Table of formation energy, net spin moment per atom outside the frozen 4f shells and volume per atom for crystals of space group C2/m

For 8 crystals of space group C2/m, we calculated the formation energy, net spin moment per atom outside the frozen 4f shells and volume per atom with PBE, using VASP 6.6.1, and gathered the results in the table.

\begin{tabular}{lrrr}
\hline
crystal & formation energy (eV/atom) & net moment per atom, without frozen 4f (μB) & volume per atom (Å³) \\
\hline
ErMn6Ag6 & 0.20 & 0.00 & 16.77 \\
Pr8Mn5C12 & -0.05 & 0.44 & 16.62 \\
Tb3In7Co4 & -0.15 & 0.00 & 20.70 \\
Nd2Co19Si3 & -0.22 & 0.94 & 12.45 \\
PrTbZnNi2 & -0.39 & 0.00 & 20.22 \\
Tb4CoSb9 & -0.64 & 0.00 & 26.38 \\
Tb2NiSi2 & -0.81 & 0.08 & 19.13 \\
TmScNiSi2 & -0.83 & 0.09 & 17.22 \\
\hline
\end{tabular}

Crystals with a larger net spin moment per atom outside the frozen 4f shells tend to have a smaller volume per atom, though not in every case. Compare Tb2NiSi2 with ErMn6Ag6. Tb2NiSi2 has a larger net spin moment per atom outside the frozen 4f shells, 0.08 μB against 0.00 μB, and still its volume per atom, at 19.13 Å³, is larger than that of ErMn6Ag6, at 16.77 Å³. Among the 4 crystals that contain terbium, the mean net spin moment per atom outside the frozen 4f shells is 0.02 μB. The remaining crystals average 0.37 μB.